Calculated minimum direct gap and effective hole mass for crystals that contain zirconium

The table below lists minimum direct gap and effective hole mass for 8 crystals that contain zirconium, all calculated with WC in FLEUR. The crystal structures had been relaxed beforehand with PBE.

```
crystal       structure  minimum direct gap (eV)  hole mass (mₑ)
ZrO2           fluorite                    3.651           0.719
ZrTiPb2O6          I4/m                    2.261           0.750
PbZrO3           I4/mcm                    2.233           0.793
Zr2Pb3O7         I4/mmm                    2.025           0.558
ZrCoP      half-Heusler                    1.997           1.228
ZrCoAs     half-Heusler                    1.924           1.214
ZrCoSb     half-Heusler                    1.732           1.259
ZrCoBi     half-Heusler                    1.665           1.204
```

In most cases a larger effective hole mass goes along with a smaller minimum direct gap. Compare ZrTiPb2O6 with Zr2Pb3O7: ZrTiPb2O6 has the larger effective hole mass, 0.750 mₑ against 0.558 mₑ, and still its minimum direct gap is larger, 2.261 eV against 2.025 eV. ZrO2 comes out on top for minimum direct gap with 3.651 eV, while ZrCoBi sits at the bottom with 1.665 eV. For ZrCoP 1.997 eV, ZrCoAs 1.924 eV, ZrCoSb 1.732 eV, ZrCoBi 1.665 eV, with one element stepping down the periodic table, the minimum direct gap goes down at every step. Averaged over the 4 crystals that contain oxygen, the minimum direct gap is 2.542 eV. The others average 1.829 eV.